**Calculated distance to the site's neighbours and change in volume per atom for point defects in crystals that contain germanium**

Below are 11 point defects in crystals that contain germanium. Their distance to the site's neighbours and change in volume per atom come from r2SCAN calculations carried out in the unnamed plane-wave code.

```
crystal      crystal structure                      defect  mean distance to neighbours (Å)  change in volume (%)
Ge3C                        Cm                    11.1% Al                            1.990                -1.311
SiGe2Sn                  P-4m2                     12.5% B                            2.163                -2.550
YRh2Ge2                 I4/mmm                      25% Si                            2.386                -1.708
Si3Ge6SnPb2               P31m  Ga-doped, cell of 36 atoms                            2.429                -2.539
Ge                     diamond                    3.12% Li                            2.462                 0.428
Ti4Co7Ge6                Im-3m  Sn-doped, cell of 34 atoms                            2.508                 1.641
Hf4Co7Ge6                Im-3m                    14.3% Ni                            2.509                 0.877
Si2Ge3C                   Imm2                    6.67% Bi                            2.545                 2.815
Si11Ge3                     Cm  Sn-doped, cell of 28 atoms                            2.552                 1.705
SiGe4Sn2Pb                  Pm                      25% Bi                            2.766                 2.326
Zr6Co4Si5Ge                 Cm                    16.7% Sc                            3.067                 0.021
```

Among these crystals, SiGe2Sn with 12.5% B has the smallest change in volume per atom, -2.550 %, while that of Si2Ge3C with 6.67% Bi is largest, 2.815 %. A larger change in volume per atom tends to go with a larger distance to the site's neighbours in this table. The tendency does not hold for Sn-doped Ti4Co7Ge6 and Zr6Co4Si5Ge with 16.7% Sc. Although Sn-doped Ti4Co7Ge6 has the larger change in volume per atom, 1.641 % compared with 0.021 %, its distance to the site's neighbours of 2.508 Å is smaller than the 3.067 Å of Zr6Co4Si5Ge with 16.7% Sc.